**Table of calculated net spin moments per atom for crystals of four elements**

Calculations with revPBE, carried out in Quantum ESPRESSO 7.5, provided the net spin moments per atom of the 17 crystals of four elements given in the table. Prior to these calculations, all structures had been relaxed with PBEsol. The mean atomic mass is not a calculated quantity. It follows directly from the chemical formula.

```
crystal              net moment per atom (μB)  mean atomic mass (u)
MnFe2Pd4Pt5 (Pmm2)                       1.09                 130.6
CoPt5Si2Ge (Amm2)                        0.04                 129.2
BaMnBiP (I4/mmm)                         0.00                 108.1
Ta3Co3SiGe2 (P-62m)                      0.13                  99.2
BaMnSbP (I4/mmm)                         0.00                  86.3
CoRu5Si2Ge (Amm2)                        0.20                  77.0
Cs2MnTlCl6 (Fm-3m)                       0.40                  73.8
Nb3Co3SiGe2 (P-62m)                      0.16                  69.9
Cs2MnTlF6 (Fm-3m)                        0.40                  63.9
Ba2NiWO6 (Fm-3m)                         0.20                  61.3
Ba2CaOsO6 (Fm-3m)                        0.20                  60.1
Ta2NbVO8 (Cmmm)                          0.27                  52.8
HfTi2WO8 (P2)                            0.12                  48.8
NiCuSn2O6 (R3)                           0.30                  45.6
MnFeCo6Si8 (R3)                          0.15                  43.1
Zr2TiNbO8 (Pmmm)                         0.05                  37.6
CaMg9FeCo (P-6m2)                        0.25                  31.1
```

A similar mean atomic mass does not imply a similar net spin moment per atom, as the comparison of MnFe2Pd4Pt5 (130.6 u, 1.09 μB) with CoPt5Si2Ge (129.2 u, 0.04 μB) shows. For the crystals in the table, the mean atomic mass gives no clear indication of the net spin moment per atom. The 3 crystals that contain iron have a mean net spin moment per atom of 0.50 μB, whereas the mean for the remaining crystals is 0.18 μB.